For 15 crystals that contain sulfur, the following table gives the longitudinal speed of sound, volume per atom, Poisson's ratio and bulk modulus. All values were calculated with PET-MAD-S 1.6, using UPET.

| crystal | structure | longitudinal speed of sound (km/s) | volume per atom (Å³) | Poisson's ratio | bulk modulus (GPa) |
|---|---|---|---|---|---|
| Cs4Hg2TeS3 | Pm | 2.011 | 40.178 | 0.380 | 14.35 |
| In4TeS3 | P2_1 | 3.072 | 27.103 | 0.231 | 26.35 |
| Sn6Te3Se2S | C2/m | 3.493 | 29.402 | 0.276 | 43.30 |
| Cd2BiAsS6 | P-31c | 3.782 | 25.155 | 0.340 | 44.77 |
| Zr2TiSnS8 | C2/m | 4.762 | 22.976 | 0.247 | 45.65 |
| SnS2 | Fd-3m | 4.457 | 23.582 | 0.249 | 47.21 |
| MgCd3Se2S2 | P3m1 | 4.069 | 26.351 | 0.359 | 53.77 |
| InCd2AgS4 | Pmn2_1 | 3.978 | 25.019 | 0.391 | 57.50 |
| ZnAg2SiS4 | I-4 | 4.348 | 20.800 | 0.390 | 62.66 |
| Zn3Hg2SeS4 | R3m | 3.957 | 22.630 | 0.343 | 62.70 |
| Cd5Se4S | Immm | 4.025 | 22.366 | 0.297 | 67.36 |
| MgCu2SeS2 | I-4m2 | 4.823 | 19.955 | 0.388 | 71.77 |
| Cu2HgSiS4 | I-42m | 4.628 | 19.204 | 0.332 | 74.50 |
| Al4Cd2Se3S5 | Cm | 5.474 | 20.706 | 0.325 | 81.92 |
| TiSO4 | Cmmm | 8.426 | 10.018 | 0.293 | 172.26 |

There is a tendency for volume per atom and longitudinal speed of sound to run in opposite directions: a larger volume per atom generally comes with a lower longitudinal speed of sound. An exception is Zr2TiSnS8: its volume per atom is larger than that of ZnAg2SiS4 (22.976 Å³ against 20.800 Å³), yet its longitudinal speed of sound is higher (4.762 km/s against 4.348 km/s).